Calculations with MACE-MPA-0+D3(BJ) in MACE 0.3.16 gave the bulk modulus, Poisson's ratio and Young's modulus of 8 crystals of space group R-3m, which are collected in the table below.

| crystal | bulk modulus (GPa) | Poisson's ratio | Young's modulus (GPa) |
|---|---|---|---|
| Sc2Se3 | 34 | 0.2132 | 58 |
| Y2Sc2AlN5 | 189 | 0.2203 | 317 |
| GaS | 37 | 0.2260 | 61 |
| Sc4GaN5 | 218 | 0.2262 | 358 |
| La2GeI2 | 26 | 0.2897 | 33 |
| La2GeBr2 | 20 | 0.3026 | 24 |
| La2GeCl2 | 30 | 0.3049 | 35 |
| AlGaCu2O4 | 162 | 0.3223 | 173 |

Without exception, ranking the crystals by bulk modulus gave the same sequence as ranking them by Young's modulus.